# Elastic constant C44 and formation energy for crystals of space group P3m1 that contain carbon

The table holds calculated elastic constant C44 and formation energy. It covers 13 crystals of space group P3m1 that contain carbon. The method is PBEsol, and the program is the unnamed code.

| crystal | C44 (GPa) | formation energy (eV/atom) |
|---|---|---|
| Ge2Pb3C | 19.76 | 0.8136 |
| ZrTa2SiC4 | 41.52 | 0.0040 |
| AlWAsC | 50.55 | 0.3499 |
| Zr3HfAl2C2 | 97.39 | −0.7188 |
| Ta2V2CN | 101.97 | −0.7635 |
| Ta3NbC2 | 116.01 | −0.6384 |
| HfMoCN | 150.19 | −0.7023 |
| TiAl2W3C2 | 151.73 | −0.2818 |
| NbMo2CN2 | 194.14 | −0.6357 |
| Ta3VCN3 | 201.69 | −1.0507 |
| Hf2TiC2N | 202.67 | −1.2866 |
| Zr2NbCN2 | 207.34 | −1.4512 |
| TaWCN | 271.65 | −0.7063 |

The formation energy ranges from −1.4512 eV/atom for Zr2NbCN2 to 0.8136 eV/atom for Ge2Pb3C. The elastic constants C44 mostly run against the formation energies. A crystal with a higher formation energy usually has a lower elastic constant C44. Compare TiAl2W3C2 with Zr3HfAl2C2. The formation energy of TiAl2W3C2, −0.2818 eV/atom, is higher than the −0.7188 eV/atom of Zr3HfAl2C2. The elastic constant C44 of TiAl2W3C2, 151.73 GPa, is higher than the 97.39 GPa of Zr3HfAl2C2. This goes against the tendency. HfMoCN and TaWCN have nearly the same formation energy, −0.7023 eV/atom and −0.7063 eV/atom. Their elastic constants C44 differ clearly, at 150.19 GPa and 271.65 GPa.